# Volume per atom, band gap, density of states near the Fermi level and maximum zone-centre phonon frequency without LO shift for a set of crystals that contain barium

We calculated the volume per atom, band gap, density of states near the Fermi level and maximum zone-centre phonon frequency without LO shift of 10 crystals that contain barium with PBEsol in the unnamed code and give the results in the table.

| crystal | volume per atom (Å³) | band gap (eV) | DOS within 0.2 eV of the Fermi level (states/eV per atom) | max. phonon at Γ, no LO shift (cm⁻¹) |
|---|---|---|---|---|
| BaGa2H2 (P-3m1) | 16.6 | 0.0 | 0.1 | 1402.93 |
| Ba2ScRuO6 (Fm-3m) | 13.2 | 0.0 | 0.3 | 754.39 |
| Ba2LiRuO6 (Fm-3m) | 12.7 | 0.0 | 0.5 | 714.19 |
| BaZrFe2O6 (P4/mmm) | 10.5 | 0.0 | 0.5 | 689.51 |
| BaPdS2O (Cmcm) | 19.5 | 0.0 | 0.5 | 521.82 |
| Ba2AlOsS6 (Fm-3m) | 20.9 | 0.0 | 0.7 | 446.15 |
| BaPt4Si4 (I4/m) | 18.2 | 0.0 | 0.3 | 424.74 |
| BaMn2Si2 (I4/mmm) | 19.3 | 0.0 | 0.8 | 376.99 |
| BaGa2 (P6/mmm) | 27.7 | 0.0 | 0.7 | 198.96 |
| BaPtSb (P-6m2) | 28.8 | 0.0 | 0.7 | 179.04 |

The highest maximum zone-centre phonon frequency without LO shift in the set belongs to BaGa2H2 at 1402.93 cm⁻¹, the lowest to BaPtSb at 179.04 cm⁻¹. In most cases a crystal whose maximum zone-centre phonon frequency without LO shift is higher than another's has a volume per atom that is smaller. Compare BaGa2H2 and BaZrFe2O6: the maximum zone-centre phonon frequency without LO shift is 1402.93 cm⁻¹ for BaGa2H2 and 689.51 cm⁻¹ for BaZrFe2O6, while the volume per atom is 16.6 Å³ and 10.5 Å³. So here the higher maximum zone-centre phonon frequency without LO shift goes with the larger volume per atom.